Selenium-doped crystals: change in volume per atom and distance to the site's neighbours

This entry covers 9 selenium-doped crystals. Their change in volume per atom and distance to the site's neighbours were calculated with PET-MAD-S 1.6, using UPET 0.3.1.

| crystal | crystal structure | defect | change in volume (%) | mean distance to neighbours (Å) |
|---|---|---|---|---|
| SrAg4Sb2 | R-3m | Se-doped, cell of 28 atoms | −0.7 | 3.1595 |
| GaSb | zinc blende | Se-doped, cell of 32 atoms | −0.4 | 2.6385 |
| KTiPBr2 | P-6m2 | Se-doped, cell of 35 atoms | 0.8 | 2.5404 |
| Ga8Sb3As2P3 | Pm | Se-doped, cell of 32 atoms | −0.6 | 2.6198 |
| Ga2SbAs | R3m | Se-doped, cell of 32 atoms | −0.5 | 2.6110 |
| NbN | NiAs type | Se-doped, cell of 36 atoms | 3.7 | 2.4357 |
| AlGaSbAs | R3m | Se-doped, cell of 28 atoms | −1.0 | 2.5781 |
| In2SbAs | P4mm | Se-doped, cell of 32 atoms | 0.4 | 2.4402 |
| PdS | P4_2/m | Se-doped, cell of 32 atoms | 0.9 | 2.4312 |

The change in volume per atom ranges from −1.0 % for Se-doped AlGaSbAs to 3.7 % for Se-doped NbN. A larger change in volume per atom usually goes with a smaller distance to the site's neighbours here. This is a tendency, not a strict rule.

Compare Se-doped GaSb with Se-doped AlGaSbAs. The change in volume per atom of Se-doped GaSb is larger, at −0.4 % versus −1.0 %. Its distance to the site's neighbours, at 2.6385 Å versus 2.5781 Å, is larger all the same. Averaged over the 6 crystals that contain antimony, the change in volume per atom is −0.5 %. Averaged over all others, it is 1.8 %.